The table lists the band gaps of 12 crystals that contain calcium, calculated with PW91 in FLEUR. Before the present calculations, each structure was relaxed with PBEsol. The mean atomic mass is not a calculated result but follows directly from the formula.

| crystal | structure | band gap (eV) | mean atomic mass (u) |
|---|---|---|---|
| CaLi4N2 | I4_1/amd | 1.4 | 14 |
| CaB6 | Pm-3m | 0.0 | 15 |
| SrCa3F8 | Pm-3m | 7.2 | 30 |
| CaSi2 | I4_1/amd | 0.0 | 32 |
| SrCaF4 | R-3m | 7.1 | 34 |
| CaTi2PbO6 | I-42m | 1.9 | 44 |
| Ca2ZrHfO6 | P4/mmm | 3.5 | 45 |
| CaGe | Cmcm | 0.0 | 56 |
| CaZn5 | P6/mmm | 0.0 | 61 |
| CaTe | rock salt | 1.4 | 84 |
| CaY2Te2Se2 | P2/m | 0.9 | 90 |
| CaY2Te4 | P2/m | 0.5 | 104 |

In this set, the band gap does not follow the mean atomic mass in any clear way.

Measured band gaps are usually larger than those calculated with PW91.